These 8 hydrogen interstitials in crystals that contain germanium are listed with their defect formation energy and maximum shift of a host atom, which we calculated with PBEsol in Quantum ESPRESSO.

\begin{tabular}{lrrrr}
\hline
crystal & crystal structure & defect & defect formation energy (eV) & max. shift of a host atom (Å) \\
\hline
Si3Ge3N8 & P-6 & H interstitial, cell of 29 atoms & 2.4 & 0.166 \\
Ge3N4 & P31c & H interstitial, cell of 29 atoms & 1.4 & 0.125 \\
ZnGeN2 & P3m1 & H interstitial, cell of 37 atoms & 0.5 & 0.236 \\
Si5Ge3C2 & R3m & H interstitial, cell of 31 atoms & -0.2 & 0.920 \\
Ti5Ge3 & P6\_3/mcm & H interstitial, cell of 33 atoms & -0.7 & 0.010 \\
GeO2 & P4\_2/mnm & H interstitial, cell of 25 atoms & 1.6 & 0.260 \\
Co4Si3Ge & R3 & H interstitial, cell of 33 atoms & 0.6 & 0.079 \\
Si5GeSn2 & Pmm2 & H interstitial, cell of 33 atoms & 1.2 & 0.611 \\
\hline
\end{tabular}

The highest defect formation energy belongs to the H interstitial in Si3Ge3N8, at 2.4 eV, and the lowest defect formation energy to the H interstitial in Ti5Ge3, at -0.7 eV. There is no clear pattern between defect formation energy and maximum shift of a host atom across these crystals. Split the table: the 3 crystals that contain nitrogen average 1.4 eV in defect formation energy, the remaining ones 0.5 eV.